# Band gap and effective electron mass for crystals of four elements

Using VASP with PBEsol, we calculated the band gap and effective electron mass of 10 crystals of four elements, and the results are collected in the table.

```
crystal      structure  band gap (eV)  electron mass (mₑ)
ZrSn2Pb3O9        Pmm2           1.80                0.39
LaAl2BiO6        I-42m           2.51                0.29
Li2Ta2CdO7      I4/mmm           1.88                0.63
Na3LiGe8N12         Cm           2.56                0.28
Zn6Te4SeS           C2           1.03                0.10
ScAlSb2O6         C2/m           1.52                0.23
AgBiTeCl2         Cmcm           1.72                0.27
Al3In4As4P3        R3m           0.44                0.06
LaY2ScO6            Cm           3.72                1.03
ZrSiSn2O8         Cmm2           1.98                0.34
```

Sorting by effective electron mass shows a tendency: the larger the effective electron mass, the larger the band gap, with some departures. For ZrSn2Pb3O9 (effective electron mass 0.39 mₑ, band gap 1.80 eV) and Na3LiGe8N12 (effective electron mass 0.28 mₑ, band gap 2.56 eV), the tendency fails: the larger effective electron mass belongs to ZrSn2Pb3O9, yet its band gap is smaller. Among all entries, LaY2ScO6 shows the largest effective electron mass (1.03 mₑ) and Al3In4As4P3 the smallest (0.06 mₑ).

As a rule, band gaps from PBEsol fall below measured values.